**Crystals that contain copper, with computed mean nearest-neighbour distance and density**

For 16 crystals that contain copper, the mean nearest-neighbour distance and density were calculated with EAM, using LAMMPS 22 Jul 2025, and the results are collected in the following table. It should be kept in mind that the mean atomic mass depends only on the formula and is not a computed result.

```
crystal                mean atomic mass (u)  mean nearest-neighbour distance (Å)  density (g/cm³)
CuAu (CsCl type)                      130.3                                 2.66            14.92
CuPt (Pmmn)                           129.3                                 2.54            16.66
CuAgPt (half-Heusler)                 122.2                                 2.49            12.74
NiCuAgPt (Pmmm)                       106.3                                 2.59            13.13
TaAlCu (Amm2)                          90.5                                 2.56             9.88
CoCuAg2 (Ama2)                         84.6                                 2.65             9.63
TiCu6W (Pmm2)                          76.6                                 2.57             9.57
Cu3Ag (I4/mmm)                         74.6                                 2.67             9.16
NiCu2 (C2/m)                           61.9                                 2.52             8.92
CoCu (P3m1)                            61.2                                 2.51             8.84
Co2NiCu2 (P3m1)                        60.7                                 2.51             8.83
Co3Cu (I4/mmm)                         60.1                                 2.52             8.84
AlCu7 (P-6m2)                          59.0                                 2.58             7.86
TiCu (P4/mmm)                          55.7                                 2.67             6.30
AlCu (Imma)                            45.3                                 2.73             5.18
Al2Cu (Pmmm)                           39.2                                 2.62             4.71
```

The mean nearest-neighbour distance ranges from 2.49 Å for CuAgPt to 2.73 Å for AlCu. For the crystals listed here, the mean nearest-neighbour distance cannot be predicted from the mean atomic mass in any clear way.